# Films with (10-10) faces and their band gap, ionisation energy and electron affinity

The table below lists the band gap, ionisation energy and electron affinity of 14 films with (10-10) faces, all calculated with HSE06@PBE in GPAW. Before these calculations, the structures had been relaxed with a different method, LDA.

| crystal | crystal structure | film | band gap (eV) | ionisation energy (eV) | electron affinity (eV) |
|---|---|---|---|---|---|
| MgCd3O4(10-10) | – | 12 Å, Mg at the surface | 1.575 | 6.25 | 4.676 |
| Ga3As2N(10-10) | – | 10 Å, N at the surface | 0.606 | 5.10 | 4.489 |
| InP(10-10) | wurtzite | 14.2 Å | 1.732 | 5.49 | 3.757 |
| ZnS(10-10) | P6_3mc | 4.3 Å | 1.869 | 5.60 | 3.733 |
| AlP(10-10) | wurtzite | 13.3 Å | 2.490 | 6.14 | 3.651 |
| MgSn2Br6(10-10) | P-31m | 18.2 Å | 2.642 | 6.19 | 3.553 |
| GaAs(10-10) | wurtzite | 6.9 Å | 1.762 | 5.29 | 3.529 |
| Al4As3N(10-10) | – | 14 Å, N at the surface | 1.705 | 5.14 | 3.438 |
| SiGe3(10-10) | P6_3mc | 10.2 Å, H-capped | 1.463 | 4.76 | 3.294 |
| MgS(10-10) | P6_3mc | 10.3 Å | 3.607 | 6.80 | 3.192 |
| AlN(10-10) | wurtzite | 10.7 Å | 3.967 | 6.52 | 2.555 |
| K2BrCl(10-10) | R-3m | 7.6 Å | 3.824 | 6.00 | 2.174 |
| SiC(10-10) | wurtzite | 8.0 Å, H-capped | 3.947 | 5.61 | 1.662 |
| Cs2ZrF6(10-10) | P-3m1 | 16.1 Å | 8.492 | 9.03 | 0.542 |

Of all the crystals listed, Cs2ZrF6(10-10) has the highest ionisation energy (9.03 eV) and SiGe3(10-10) the lowest (4.76 eV). There is a tendency here: where the band gap is larger, the ionisation energy is mostly higher as well.

One exception is ZnS(10-10) compared with MgCd3O4(10-10). Although the band gap of ZnS(10-10) is larger, at 1.869 eV against 1.575 eV, its ionisation energy of 5.60 eV is lower than the 6.25 eV of MgCd3O4(10-10). Likewise, when we compare SiC(10-10) with MgSn2Br6(10-10), SiC(10-10) has the larger band gap of the two, at 3.947 eV versus 2.642 eV, whereas its ionisation energy, 5.61 eV, is lower than that of MgSn2Br6(10-10), which is 6.19 eV. The mean ionisation energy is 5.18 eV for the 3 crystals that contain arsenic and 6.22 eV for all the others.